We ran PBEsol calculations in SIESTA for 8 crystals that contain germanium, and the table gives their volume per atom, Fermi velocity and density.

<table>
<tr><th>crystal</th><th>structure</th><th>volume per atom (Å³)</th><th>mean Fermi velocity (×10⁵ m/s)</th><th>density (g/cm³)</th></tr>
<tr><td>CoGe</td><td>zinc blende</td><td>17.63</td><td>4.8</td><td>6.20</td></tr>
<tr><td>Sc2GeS</td><td>R-3m</td><td>18.75</td><td>4.3</td><td>4.31</td></tr>
<tr><td>TiWGe</td><td>I4mm</td><td>15.35</td><td>3.4</td><td>10.97</td></tr>
<tr><td>BaAlGe</td><td>P-6m2</td><td>27.65</td><td>4.6</td><td>4.74</td></tr>
<tr><td>TiNbGe2</td><td>R-3m</td><td>17.36</td><td>3.5</td><td>6.84</td></tr>
<tr><td>Mn3Ge</td><td>Cu3Au type</td><td>11.72</td><td>1.8</td><td>8.41</td></tr>
<tr><td>GeSn</td><td>I-4m2</td><td>23.23</td><td>12.6</td><td>6.84</td></tr>
<tr><td>TiTaSiGe</td><td>Pmm2</td><td>15.51</td><td>4.9</td><td>8.82</td></tr>
</table>

The volume per atom ranges from 11.72 Å³ for Mn3Ge up to 27.65 Å³ for BaAlGe. In most pairs, the crystal with the higher density has the smaller volume per atom. An exception appears with GeSn (density 6.84 g/cm³, volume per atom 23.23 Å³) and CoGe (density 6.20 g/cm³, volume per atom 17.63 Å³): the crystal with the higher density, GeSn, has the larger volume per atom. The higher density of GeSn comes from its heavier atoms: the mean atomic mass is 95.67 u for GeSn and 65.78 u for CoGe. This outweighs the larger volume per atom of GeSn.